**Calculated density and lattice parameter a of crystals of space group Fd-3m that contain germanium**

Listed below are 6 crystals of space group Fd-3m that contain germanium with their density and lattice parameter a. These are calculated values, obtained with PBE in VASP 6.6.1. The column for mean atomic mass requires no calculation, since it follows from the formula.

```
crystal,density (g/cm³),mean atomic mass (u),a (Å)
PtGe,13.3,133.86,6.45
PdGe,9.1,89.53,8.06
MoGe,8.7,84.29,6.36
CuGe,7.3,68.09,6.29
TiGe,6.0,60.25,6.44
GeN,5.8,43.32,5.82
```

Crystals with a higher mean atomic mass tend, on the whole, to have a larger lattice parameter a as well. This does not hold for PtGe and PdGe. The mean atomic mass of PtGe is higher, at 133.86 u against 89.53 u, but its lattice parameter a is smaller, at 6.45 Å against 8.06 Å. Of the crystals in the table, PdGe has the largest lattice parameter a, at 8.06 Å, and GeN has the smallest lattice parameter a, at 5.82 Å.